## Calculated net spin moment per atom and degree of spin polarisation near the Fermi level of crystals that contain scandium

Here we compare 9 crystals that contain scandium in terms of their net spin moment per atom and degree of spin polarisation near the Fermi level. The values were computed with r2SCAN, using VASP 6.6.1. The geometries used here come from an earlier relaxation with PBEsol. It should be kept in mind that the mean atomic mass follows from the formula alone and is not a computed result.

```
crystal      structure  mean atomic mass (u)  net moment per atom (μB)  degree of spin polarisation (%)
ScFe2RuO6           R3                 35.37                     0.099                               97
LuScMn2O6        P-3m1                 42.58                     0.800                              100
ScTiSb2O6         Pmm2                 43.23                     0.068                               70
ErScC4            Pmmm                 43.38                     0.471                               44
Sc2V             P-6m2                 46.95                     0.308                               48
ScFe2      cubic Laves                 52.22                     1.049                               38
ScTiCu2         P4/mmm                 54.98                     0.168                               26
ScCrInC          P-6m2                 55.95                     0.544                               10
ScFeBi2O6         C2/m                 61.48                     0.491                               26
```

The mean atomic mass and the degree of spin polarisation near the Fermi level broadly run against each other: where the mean atomic mass is higher, the degree of spin polarisation near the Fermi level is usually lower. The tendency breaks down for LuScMn2O6 and ScFe2RuO6: LuScMn2O6 has the higher mean atomic mass of the two (42.58 u against 35.37 u), yet its degree of spin polarisation near the Fermi level (100 %) is higher than that of ScFe2RuO6 (97 %).

Calculations of this kind do not tell us whether all of these crystals can be made, and some of them exist only on paper.